Here we compare 15 crystals of space group I-4m2 that contain nitrogen by their bulk modulus, mean nearest-neighbour distance and Young's modulus. Every value comes from a PET-OMAD-S calculation in UPET. Calculations like these say nothing about whether each crystal can be made, and some of the crystals are purely theoretical.

| crystal | bulk modulus (GPa) | mean nearest-neighbour distance (Å) | Young's modulus (GPa) |
|---|---|---|---|
| In3As2N | 71 | 2.4286 | 75.72 |
| In3P2N | 82 | 2.3786 | 91.08 |
| ZrHfCN | 236 | 2.2767 | 393.95 |
| Ga3As2N | 89 | 2.2401 | 117.69 |
| Al3As2N | 91 | 2.2128 | 119.11 |
| Al2GaAs2N | 91 | 2.2076 | 117.30 |
| TaMoN | 275 | 2.1012 | 362.37 |
| GaIn2N3 | 144 | 2.0645 | 161.87 |
| AlSnBrN2 | 118 | 2.0324 | 154.49 |
| Al2GaAsN2 | 129 | 2.0270 | 141.97 |
| YGa2N3 | 148 | 2.0224 | 89.64 |
| ScAl2In2N5 | 158 | 2.0079 | 170.85 |
| TiAlN | 170 | 1.9996 | 169.11 |
| AlGa2N3 | 185 | 1.9214 | 262.25 |
| B3AsN2 | 248 | 1.6895 | 490.60 |

Where the bulk modulus is higher, the Young's modulus tends to be higher too. With a bulk modulus of 148 GPa, YGa2N3 outranks Al3As2N at 91 GPa. Its Young's modulus, however, comes out lower: 89.64 GPa for YGa2N3 against 119.11 GPa for Al3As2N. Each step down the group brings a smaller value of the bulk modulus: Al3As2N 91 GPa, Ga3As2N 89 GPa, In3As2N 71 GPa. Between In3As2N, at 71 GPa, and TaMoN, at 275 GPa, lie the bulk moduli of all the other crystals.